I calculated the mean nearest-neighbour distance, formation energy and density of 16 crystals that contain cobalt with PBEsol in VASP, and the results are in the table below. Unlike the other columns, the mean atomic mass was not calculated but taken from the formula.

| crystal | structure | mean nearest-neighbour distance (Å) | formation energy (eV/atom) | mean atomic mass (u) | density (g/cm³) |
|---|---|---|---|---|---|
| Ti3CoS6 | R-3 | 2.315 | -1.314 | 39.49 | 4.2 |
| Mn4Co8PbSb3 | Pm-3m | 2.552 | -0.016 | 78.98 | 10.0 |
| Al4CoPtRh2 | P4/mmm | 2.542 | -0.913 | 70.97 | 9.1 |
| Co2SbP | P-6m2 | 2.356 | -0.307 | 67.65 | 8.1 |
| Fe2CoNi | I-4m2 | 2.451 | 0.020 | 57.33 | 8.8 |
| TiAlCo8W2 | P3m1 | 2.408 | -0.153 | 76.17 | 10.9 |
| ZrCo6Si2Ge4 | P-6m2 | 2.398 | -0.514 | 60.89 | 8.2 |
| CoGe | C2/m | 2.366 | -0.298 | 65.78 | 8.5 |
| La2HfCoO6 | P4/mmm | 2.080 | -2.944 | 61.12 | 8.2 |
| Nb2CoCuSn2 | P3m1 | 2.610 | -0.115 | 90.95 | 9.2 |
| TiCo2RuSi8 | P4/mmm | 2.337 | -0.442 | 40.96 | 4.9 |
| CaMg9Co2 | P6/mmm | 2.716 | 0.098 | 31.39 | 2.4 |
| NbCoSi2 | P4/mmm | 2.596 | -0.381 | 52.00 | 6.7 |
| TmCo3Ag2 | P6/mmm | 2.593 | 0.197 | 93.58 | 10.0 |
| Nb3Co7W3 | R3m | 2.482 | -0.154 | 95.60 | 12.4 |
| Al2Co3Ni3 | P-6m2 | 2.469 | -0.297 | 50.86 | 7.7 |

There is a general tendency for the mean atomic mass and the density to rise together, though not in every case. Co2SbP and Fe2CoNi go against this. The mean atomic mass of Co2SbP is higher (67.65 u against 57.33 u), but its density is lower than that of Fe2CoNi (8.1 g/cm³ against 8.8 g/cm³). It might seem that Co2SbP, with the heavier atoms, should be denser than Fe2CoNi. It is less dense, though, because its atoms take up more room, at 13.91 Å³ per atom compared with 10.81 Å³. The density ranges from 2.4 g/cm³ for CaMg9Co2 to 12.4 g/cm³ for Nb3Co7W3.